**Overview of the band gaps of crystals that contain antimony**

Using VASP with HSE06+D3(BJ), I obtained the band gaps of 12 crystals that contain antimony, listed in the table below. I took the geometries from a prior relaxation with rev-vdW-DF2. Unlike the other columns, the mean atomic mass was not calculated but obtained from the formula.

```
crystal      structure  mean atomic mass (u)  band gap (eV)
HgSbAs             R3m                   132           0.00
SiSbS3             R-3                    49           1.36
HgSbAs            P3m1                   132           0.00
SiSbTe3            R-3                   107           0.78
Sb2TeSeS          C2/m                    96           0.25
Si2Sb2Te3S3         P1                    78           1.13
Sb2S3             Pnma                    68           1.80
Bi2Sb2O3          R-3m                   101           0.00
GeSbTe3            R-3                   115           0.35
Si2Sb2TeS5          P1                    59           1.37
HgSbAs            C2/m                   132           0.00
SiSbTe2S            P1                    87           1.02
```

Averaged over the 6 crystals that contain sulfur, the band gap is 1.16 eV. For the remaining crystals, the mean is 0.19 eV. The mean atomic mass and the band gap mostly move in opposite directions in this table: a higher mean atomic mass usually goes with a smaller band gap. The tendency does not hold for SiSbTe3 and Sb2TeSeS. The mean atomic mass of SiSbTe3 is higher (107 u, against 96 u for Sb2TeSeS). Its band gap is larger (0.78 eV, against 0.25 eV).